# The shear modulus and Debye temperature of crystals of four elements from calculation

The table lists the calculated shear modulus and Debye temperature of 10 crystals of four elements, obtained with PET-OMAD-S in UPET.

| crystal | structure | shear modulus (GPa) | elastic Debye temperature (K) |
|---|---|---|---|
| ZnHg7Te5Se3 | R3m | 12.9 | 137.26 |
| ZnPb2Te2S | P-3m1 | 21.5 | 183.78 |
| AlGa2In2Sb5 | C222_1 | 23.2 | 219.00 |
| YTi2S4I | P4/mmm | 27.6 | 312.26 |
| Y6AlInN8 | P-42m | 33.0 | 340.35 |
| Si4Ge6SnPb | Pm | 33.2 | 294.79 |
| NaLiNb2O6 | R3 | 37.5 | 427.61 |
| TiTaNb2C2 | P3m1 | 72.5 | 397.80 |
| K2TaNbO6 | Fm-3m | 115.4 | 627.97 |
| HfTaVC3 | Imm2 | 157.6 | 553.77 |

- A higher Debye temperature mostly goes with a higher shear modulus.
- Compared with Si4Ge6SnPb, YTi2S4I has the higher Debye temperature (312.26 K against 294.79 K), yet its shear modulus is lower, at 27.6 GPa against 33.2 GPa.
- K2TaNbO6 has the highest Debye temperature in the table (627.97 K), and ZnHg7Te5Se3 has the lowest Debye temperature (137.26 K).
- The mean Debye temperature is 526.51 K for the 3 crystals that contain tantalum and 273.58 K for the others.